# Table of mean nearest-neighbour distance and surface energy for films with (11-20) faces that contain nitrogen

This table holds mean nearest-neighbour distance and surface energy for 8 films with (11-20) faces that contain nitrogen, each obtained from PET-MAD-S 1.6 calculations run in UPET.

```
crystal	crystal structure	film	mean nearest-neighbour distance (Å)	surface energy (J/m²)
WMoN2(11-20)	P3m1	8.7 Å	1.9751	1.4
ZrMoN2(11-20)	P-6m2	8.8 Å	2.1258	2.4
MoN(11-20)	P6_3/mmc	5.7 Å	2.0637	2.3
ZrHfN2(11-20)	P-6m2	7.9 Å	2.1715	2.7
B2PN(11-20)	R3m	10.2 Å	1.6427	0.5
HfWN2(11-20)	P-6m2	7.4 Å	2.1148	2.7
B4PN3(11-20)	P3m1	5.4 Å	1.4717	-0.5
TaNbN2(11-20)	P-6m2	7.4 Å	2.1175	2.6
```

The mean nearest-neighbour distance is largest for ZrHfN2(11-20) at 2.1715 Å and smallest for B4PN3(11-20) at 1.4717 Å. Where the surface energy is higher, the mean nearest-neighbour distance is usually larger too. Compare HfWN2(11-20) with ZrMoN2(11-20): surface energy 2.7 J/m² and 2.4 J/m², mean nearest-neighbour distance 2.1148 Å and 2.1258 Å. Here the higher surface energy comes with the smaller mean nearest-neighbour distance.